This table covers 19 crystals of space group I-4m2. Its columns give the elastic constant C33 and density. The numbers come from MACE-MPA-0 calculations run in MACE 0.3.16.

\begin{tabular}{lrr}
\hline
crystal & C33 (GPa) & density (g/cm³) \\
\hline
Fe2CoNi & 234.4 & 8.29 \\
SmGa2FeNi & 94.5 & 7.74 \\
ErFeNiSi2 & 208.2 & 7.58 \\
MgHg4S5 & 58.8 & 6.22 \\
AlNiCu & 106.8 & 5.76 \\
Zr2HfSiO8 & 405.3 & 5.69 \\
BaNiCuP2 & 94.2 & 5.55 \\
In2CuSbSe2 & 54.9 & 5.49 \\
Ga2BSbAs2 & 114.4 & 5.41 \\
HfTiSi2O8 & 453.4 & 5.40 \\
YTi2TaO8 & 378.6 & 5.36 \\
ScTaSi2O8 & 456.5 & 5.28 \\
Ga3Sb2As & 73.9 & 5.26 \\
AlGa2N3 & 234.1 & 5.09 \\
AlIn2Sb3 & 58.6 & 5.09 \\
Ga3Sb2P & 88.6 & 5.05 \\
CaNiCuP2 & 131.4 & 4.96 \\
In5As2P3 & 84.1 & 4.88 \\
Si2Ge3Sn & 86.4 & 4.55 \\
\hline
\end{tabular}

The elastic constant C33 does not rise or fall in any clear way with the density. For these crystals, the two seem unrelated. The density is highest for Fe2CoNi. Its value is 8.29 g/cm³. The density is lowest for Si2Ge3Sn. Its value is 4.55 g/cm³. Let us compare averages. The 3 crystals that contain iron have a mean density of 7.87 g/cm³. The rest have a mean density of 5.32 g/cm³.